Each row gives one of 7 crystals that contain nitrogen, with the mean nearest-neighbour distance, density and density of states near the Fermi level calculated with optB88-vdW in SIESTA 5.4.2.

| crystal | structure | mean nearest-neighbour distance (Å) | density (g/cm³) | DOS within 0.2 eV of the Fermi level (states/eV per atom) |
|---|---|---|---|---|
| HfTiTa2N4 | P2/m | 2.197 | 12.38 | 0.404 |
| HfTiV2N4 | P2/m | 2.118 | 8.12 | 0.556 |
| HfTiN | Cmmm | 2.140 | 9.53 | 0.480 |
| V4CN3 | P3m1 | 1.895 | 4.86 | 0.770 |
| ZrTi4N5 | I4/m | 2.108 | 5.73 | 0.435 |
| ZrTi2N3 | Immm | 2.146 | 5.99 | 0.428 |
| ScV2N2Cl | P-6m2 | 2.088 | 4.67 | 0.752 |

As a rule, the mean nearest-neighbour distance is smaller where the density of states near the Fermi level is higher, with some exceptions. One exception is HfTiV2N4. It has a higher density of states near the Fermi level than ZrTi4N5, 0.556 states/eV per atom against 0.435 states/eV per atom, but a larger mean nearest-neighbour distance, 2.118 Å against 2.108 Å.